Calculated with SevenNet-0 in SevenNet: defect formation energy and maximum shift of a host atom of 11 point defects in crystals that contain tellurium.

```
crystal,crystal structure,defect,defect formation energy (eV),max. shift of a host atom (Å)
AlCuTe2,R3m,"Cu interstitial, cell of 29 atoms",0.7,2.434
BiSbTe2Se,–,"Sb vacancy (next to 1 Se and 5 Te), sheet, cell of 19 atoms",1.1,1.487
Zn2CdTe3,P3m1,"F interstitial, cell of 25 atoms",-2.3,0.497
GeSb2Te4,–,"Te-on-Sb antisite (site 2 of 2), sheet, cell of 28 atoms",0.4,0.369
Ag2Te,P2_1/c,"Cu interstitial, cell of 25 atoms",0.4,0.354
ZnCd2Te3,P3m1,"Zn vacancy (site 2 of 2), cell of 35 atoms",1.6,0.337
La2BiTe,I4_1/amd,"La interstitial, cell of 33 atoms",2.7,0.240
ZnHg2TeS2,Imm2,"Hg-on-Te antisite, cell of 30 atoms",1.1,0.204
MgPb3Te2Se2,R-3m,"Pb vacancy (next to 6 Te), cell of 31 atoms",0.9,0.192
CdHg2Te2Se,P3m1,"Te-on-Se antisite, cell of 24 atoms",0.2,0.131
Bi2Sb4Te9,–,"Sb-on-Te antisite (site 3 of 9), sheet, cell of 30 atoms",0.7,0.107
```

Across these crystals, defect formation energy does not follow maximum shift of a host atom in any clear way. The La interstitial in La2BiTe has the highest defect formation energy in the table, 2.7 eV. The F interstitial in Zn2CdTe3 has the lowest, -2.3 eV. Of the crystals listed, 3 contain cadmium. For them the defect formation energy averages -0.2 eV. The remaining crystals average 1.0 eV. Each defect is neutral, and its energy counts atoms exchanged with the pure elements.